For 14 crystals of space group R3m that contain tungsten, the table gives the elastic constant C13, Debye temperature, shear modulus and Poisson's ratio as calculated with PET-OMat-S in UPET 0.3.1.

| crystal | C13 (GPa) | elastic Debye temperature (K) | shear modulus (GPa) | Poisson's ratio |
|---|---|---|---|---|
| HfNbW2C3 | 162.6 | 388 | 93 | 0.342 |
| V2Ni9W | 136.4 | 435 | 85 | 0.325 |
| TiTaW5Mo | 198.6 | 304 | 84 | 0.348 |
| HfWSiC | 154.4 | 246 | 37 | 0.408 |
| TaAlW5Mo | 165.7 | 318 | 91 | 0.337 |
| WSi4C5 | 79.0 | 734 | 131 | 0.243 |
| Nb2Co9W | 121.1 | 486 | 117 | 0.275 |
| TiVWC2 | 158.5 | 561 | 131 | 0.269 |
| TaVWC2 | 192.3 | 484 | 137 | 0.282 |
| Nb3Co7W3 | 135.3 | 418 | 106 | 0.296 |
| Zr2W2C3 | 166.2 | 437 | 102 | 0.315 |
| TaWMoC2 | 211.6 | 435 | 120 | 0.313 |
| ZrVWC2 | 146.2 | 503 | 116 | 0.275 |
| V2Ir9W | 183.5 | 435 | 199 | 0.256 |

A higher Poisson's ratio mostly goes with a lower shear modulus in this table. HfNbW2C3 goes against this tendency. Its Poisson's ratio is higher than that of V2Ni9W (0.342 against 0.325), yet its shear modulus, 93 GPa, is higher than the 85 GPa of V2Ni9W. Compare TaWMoC2 and ZrVWC2 as well. The Poisson's ratio of TaWMoC2 (0.313) is higher than that of ZrVWC2 (0.275), while the shear modulus of TaWMoC2 is higher, with 120 GPa against 116 GPa. The shear modulus ranges from 37 GPa for HfWSiC to 199 GPa for V2Ir9W.